## Results for crystals of three elements: volume per atom and density

The volume per atom and density in the following table are calculated values. They were obtained with rev-vdW-DF2 in VASP for 7 crystals of three elements. You do not need a calculation for the mean atomic mass: it is determined by the formula alone.

```
crystal         structure  mean atomic mass (u)  volume per atom (Å³)  density (g/cm³)
LiHF2                R-3m                 11.49                  8.49             2.25
FeH2O2              P-3m1                 17.97                  8.02             3.72
CSO                   R3m                 20.02                 20.42             1.63
TiNCl                Pmmn                 32.44                 16.66             3.23
KNbO3    cubic perovskite                 36.00                 12.84             4.66
GaAgSe2             I-42d                 83.88                 25.23             5.52
BiClO              P4/nmm                 86.81                 18.82             7.66
```

With 7.66 g/cm³, the density of BiClO is the highest in this table. The density of CSO, 1.63 g/cm³, is the lowest. Crystals with a higher mean atomic mass tend to have a higher density as well. One exception is CSO, whose mean atomic mass of 20.02 u is higher than the 11.49 u of LiHF2, whilst its density, 1.63 g/cm³, is lower than 2.25 g/cm³. Although the atoms of CSO are heavier than those of LiHF2, they occupy more space (20.42 Å³ per atom against 8.49 Å³). Since density is mean atomic mass over volume per atom, this explains why CSO has the lower density.